The table below lists the density, volume per atom, density of states near the Fermi level and Fermi velocity of 8 crystals of space group P2/m, all calculated with revTPSS in VASP.

| crystal | density (g/cm³) | volume per atom (Å³) | DOS within 0.2 eV of the Fermi level (states/eV per atom) | mean Fermi velocity (×10⁵ m/s) |
|---|---|---|---|---|
| AlNiCu2 | 7.624 | 11.586 | 0.4 | 5.47 |
| Ni3Pt | 12.980 | 11.871 | 1.2 | 3.07 |
| AlCu2Pt | 11.171 | 12.976 | 0.3 | 6.69 |
| RuW3 | 17.678 | 15.325 | 0.8 | 4.53 |
| W3Mo | 17.064 | 15.752 | 0.5 | 7.58 |
| NbWMo2 | 12.123 | 16.048 | 0.5 | 7.37 |
| NbW3 | 16.536 | 16.178 | 0.4 | 7.70 |
| TaW3 | 18.791 | 16.182 | 0.3 | 7.68 |

Most of the time, the crystals whose volume per atom is larger are also the ones whose Fermi velocity is higher. This does not hold for Ni3Pt and AlNiCu2, though: the volume per atom of Ni3Pt is larger (11.871 Å³ compared with 11.586 Å³), yet its Fermi velocity is lower than that of AlNiCu2 (3.07 ×10⁵ m/s compared with 5.47 ×10⁵ m/s). We split the table into the 5 crystals that contain tungsten and the others. The mean volume per atom is 15.897 Å³ for the first group and 12.144 Å³ for the second. The largest volume per atom we found belongs to TaW3, at 16.182 Å³. The smallest belongs to AlNiCu2, at 11.586 Å³.